Using GPAW at the HSE06@PBE level, the band gaps were computed for 8 crystals that contain mercury, and the table below reports them. The geometries entering the workflow had already been relaxed using PBEsol, not the method of the property calculations. The mean atomic mass listed here is derived from the formula, not computed by the workflow.

```
crystal     structure  band gap (eV)  mean atomic mass (u)
HgF2         fluorite           2.97                 79.53
MgZnHg2Te4       Pmm2           1.06                125.16
Zn2BeHgTe4       Pmm2           1.77                106.35
KHgTe            C2/m           0.91                122.43
Cd2HgSe2S       I-4m2           0.93                102.57
Mg3HgSeS3        P3m1           2.27                 56.08
Ba2In2HgO6       R-3m           1.64                 72.81
Hg6Si2O7         C2/m           2.08                 91.45
```

As a broad tendency, the crystals with a larger band gap are the ones with a lower mean atomic mass, though not in every case. Not every pair fits the tendency. The band gap of Hg6Si2O7 (2.08 eV) is larger than that of Ba2In2HgO6 (1.64 eV), but the mean atomic mass of Hg6Si2O7, 91.45 u, is higher than the 72.81 u found for Ba2In2HgO6. For the 3 entries that contain tellurium, the band gap averages 1.25 eV, compared with 1.98 eV for all other entries.